## Calculated substitution energy and distance to the site's neighbours for niobium-doped crystals

I calculated the substitution energy and distance to the site's neighbours of 12 niobium-doped crystals with PET-OMat-S. The program used was UPET 0.3.1. The results are collected in the table.

```
crystal     crystal structure                      defect  substitution energy (eV)  mean distance to neighbours (Å)
ZrTi3O8                  C222  Nb-doped, cell of 36 atoms                       1.5                           2.0173
HfTi3O8                  Immm  Nb-doped, cell of 36 atoms                       1.3                           2.0186
HfO2                 P4_2/nmc  Nb-doped, cell of 24 atoms                       3.9                           2.0513
ZrHfSiGeO8                I-4  Nb-doped, cell of 48 atoms                       3.1                           2.1612
HfTiN                    Cmmm  Nb-doped, cell of 24 atoms                       0.4                           2.2104
ReMoTe2S2                Imm2  Nb-doped, cell of 24 atoms                      -0.2                           2.4076
MoP2                 P6_3/mmc  Nb-doped, cell of 24 atoms                      -0.3                           2.4675
TiFeSb           half-Heusler  Nb-doped, cell of 24 atoms                       0.0                           2.5644
WSi2                   I4/mmm  Nb-doped, cell of 48 atoms                       2.1                           2.6938
Zr5Si3               P6_3/mcm  Nb-doped, cell of 32 atoms                       0.1                           2.7812
ZrPdAs                  P-62m  Nb-doped, cell of 27 atoms                       1.6                           2.9484
In                        hcp  Nb-doped, cell of 36 atoms                       1.6                           3.2201
```

The largest distance to the site's neighbours in the table belongs to Nb-doped In (3.2201 Å). The smallest distance to the site's neighbours belongs to Nb-doped ZrTi3O8 (2.0173 Å). I could not find a clear trend between the substitution energy and the distance to the site's neighbours in this table. The 4 crystals that contain oxygen have a mean distance to the site's neighbours of 2.0621 Å. The other crystals have a mean distance to the site's neighbours of 2.6617 Å. Every defect in this list is neutral. Atoms are exchanged with the pure elements to form it, and the energies are given on that basis.